### Maximum shift of a host atom, outward shift of the neighbours and density of states near the Fermi level for a set of point defects in crystals that contain tellurium

The table lists the maximum shift of a host atom, outward shift of the neighbours and density of states near the Fermi level of 16 point defects in crystals that contain tellurium, calculated with PBE+D3(BJ) in the unnamed code.

| crystal | crystal structure | defect | max. shift of a host atom (Å) | mean outward shift of neighbours (Å) | DOS within 0.4 eV of the Fermi level (states/eV per atom) |
|---|---|---|---|---|---|
| Ti3Te2Se4 | P-3m1 | Ti vacancy (next to 6 Te), cell of 35 atoms | 0.08 | -0.1 | 0.465 |
| NaAlTe2 | Amm2 | Al-on-Na antisite, cell of 36 atoms | 0.12 | -0.1 | 0.291 |
| WMo3Te7S | Pm | Mo vacancy (site 2 of 3), cell of 47 atoms | 0.33 | -0.1 | 0.387 |
| TiMoTe2Se2 | P3m1 | Se-on-Te antisite (next to 3 Mo), cell of 24 atoms | 0.04 | 0.0 | 0.456 |
| ZrHfTe2S2 | P3m1 | Hf-on-Zr antisite, cell of 24 atoms | 0.03 | 0.0 | 0.210 |
| Hf2TeSe2S | Pm | S-on-Se antisite (site 2 of 2), cell of 24 atoms | 0.02 | 0.0 | 0.136 |
| WMoTe4 | P2_1/m | W vacancy, cell of 23 atoms | 0.43 | 0.0 | 0.484 |
| ZrHfTe2Se2 | P3m1 | Zr-on-Hf antisite, cell of 24 atoms | 0.02 | 0.0 | 0.245 |
| Hf3TeSe4S | P3m1 | Se vacancy (site 2 of 4), cell of 35 atoms | 0.04 | 0.0 | 0.290 |
| WTe2 | Pmn2_1 | W vacancy (site 1 of 2), cell of 23 atoms | 0.93 | 0.0 | 0.447 |
| TaMoTeS3 | P3m1 | Ta vacancy, cell of 23 atoms | 0.08 | 0.0 | 0.387 |
| ZrTeSe | P3m1 | Se-on-Zr antisite, cell of 27 atoms | 0.23 | 0.1 | 0.232 |
| Zr2TeS3 | P3m1 | Te vacancy, cell of 23 atoms | 0.62 | 0.2 | 0.493 |
| PtSnTe4 | P2/m | Sn-on-Pt antisite, cell of 24 atoms | 0.23 | 0.2 | 0.433 |
| HfTeS | P3m1 | Te vacancy (site 4 of 4), cell of 35 atoms | 0.34 | 0.3 | 0.355 |
| HfTaTeSe3 | Pm | Se vacancy (site 3 of 6), cell of 23 atoms | 0.43 | 0.3 | 0.458 |

As a tendency, the density of states near the Fermi level is higher where the maximum shift of a host atom is larger. The Te vacancy in HfTeS breaks this tendency: its maximum shift of a host atom is larger than that of the Ti vacancy in Ti3Te2Se4 (0.34 Å against 0.08 Å), yet its density of states near the Fermi level is lower (0.355 states/eV per atom against 0.465 states/eV per atom).